# Crystals that contain magnesium: calculated band gaps

The table lists the band gaps of 10 crystals that contain magnesium, which we calculate with HSE03 in VASP 6.6.1. Before these calculations, PBEsol relaxes all crystal structures. We take the mean atomic mass from the formula, not from the calculations.

| crystal | mean atomic mass (u) | band gap (eV) |
|---|---|---|
| Mg3Hg2Te3S2 (Cm) | 92 | 0.2 |
| MgZnBi4O12 (Pm) | 62 | 0.7 |
| RbMg4ScAs4 (P2/m) | 53 | 0.9 |
| Mg3As2 (Pn-3m) | 45 | 1.3 |
| Mg3SO2 (P-3m1) | 23 | 1.4 |
| MgIn2S4 (spinel) | 55 | 2.6 |
| Mg2SeS (P-4m2) | 40 | 3.6 |
| MgS (wurtzite) | 28 | 4.3 |
| MgHfZnSnO6 (R3) | 48 | 4.6 |
| MgTiO3 (R-3) | 24 | 4.9 |

Of all entries, MgTiO3 shows the largest band gap (4.9 eV) and Mg3Hg2Te3S2 the smallest band gap (0.2 eV). As a tendency, the table pairs a larger band gap with a lower mean atomic mass. The tendency does not hold for MgHfZnSnO6 and Mg3SO2. Although MgHfZnSnO6 has the larger band gap of the two, 4.6 eV against 1.4 eV, its mean atomic mass of 48 u is higher than the 23 u of Mg3SO2.

Whether all of these crystals can be made lies outside what such calculations show, and some are known only on paper.